### Mean nearest-neighbour distance and density of states near the Fermi level for a set of films with (110) faces

Using VASP 6.6.1 with PBEsol, I obtained mean nearest-neighbour distance and density of states near the Fermi level for 7 films with (110) faces. These are listed in the table.

```json
[
  {"crystal": "Ir(110)", "crystal structure": "fcc", "film": "8.2 Å", "mean nearest-neighbour distance (Å)": 2.60, "DOS within 0.2 eV of the Fermi level (states/eV per atom)": 1.2},
  {"crystal": "Au(110)", "crystal structure": "bcc", "film": "4.6 Å", "mean nearest-neighbour distance (Å)": 2.80, "DOS within 0.2 eV of the Fermi level (states/eV per atom)": 0.3},
  {"crystal": "Rh(110)", "crystal structure": "fcc", "film": "10.7 Å", "mean nearest-neighbour distance (Å)": 2.59, "DOS within 0.2 eV of the Fermi level (states/eV per atom)": 1.6},
  {"crystal": "Al4Ni3(110)", "crystal structure": "C2/m", "film": "7.2 Å", "mean nearest-neighbour distance (Å)": 2.36, "DOS within 0.2 eV of the Fermi level (states/eV per atom)": 0.5},
  {"crystal": "Hf3Ni5Pd2Si5(110)", "crystal structure": "–", "film": "10 Å, Pd at the surface", "mean nearest-neighbour distance (Å)": 2.38, "DOS within 0.2 eV of the Fermi level (states/eV per atom)": 0.7},
  {"crystal": "CuTe(110)", "crystal structure": "rock salt", "film": "3.8 Å", "mean nearest-neighbour distance (Å)": 2.54, "DOS within 0.2 eV of the Fermi level (states/eV per atom)": 1.1},
  {"crystal": "Mn2CoPd(110)", "crystal structure": "P4/mmm", "film": "4.1 Å", "mean nearest-neighbour distance (Å)": 2.44, "DOS within 0.2 eV of the Fermi level (states/eV per atom)": 1.1}
]
```

Of all the crystals, Rh(110) has the highest density of states near the Fermi level, at 1.6 states/eV per atom, and Au(110) has the lowest, at 0.3 states/eV per atom. No clear connection between the density of states near the Fermi level and the mean nearest-neighbour distance shows up in these results.